# Net spin moments per atom of crystals that contain vanadium

We ran LDA in VASP 6.6.1 on 10 crystals that contain vanadium. What came out is the net spin moments per atom you see in the table. Structures first, then these numbers. The structures were relaxed with PBE. Everything is calculated except the mean atomic mass. That one you read off the formula.

| crystal | structure | net moment per atom (μB) | mean atomic mass (u) |
|---|---|---|---|
| VHI | P6_3/mmc | 1.000 | 60 |
| VCrN2 | P4/mmm | 0.408 | 33 |
| TaVO4 | Cmmm | 0.328 | 49 |
| TiVO3 | R3c | 0.263 | 29 |
| TaNb2VO8 | P2/m | 0.203 | 45 |
| Ba2VSbO6 | P4/mmm | 0.121 | 54 |
| Nb4VN5 | I4/mmm | 0.102 | 49 |
| V3Zn8Ag | P4/mmm | 0.091 | 65 |
| Ti3VO8 | C222 | 0.079 | 27 |
| TiVPb2O6 | P4/mmm | 0.069 | 61 |

The net spin moment per atom runs from 0.069 μB for TiVPb2O6 up to 1.000 μB for VHI. The net spin moment per atom doesn't tell you much about the mean atomic mass here. They aren't related in any clear way.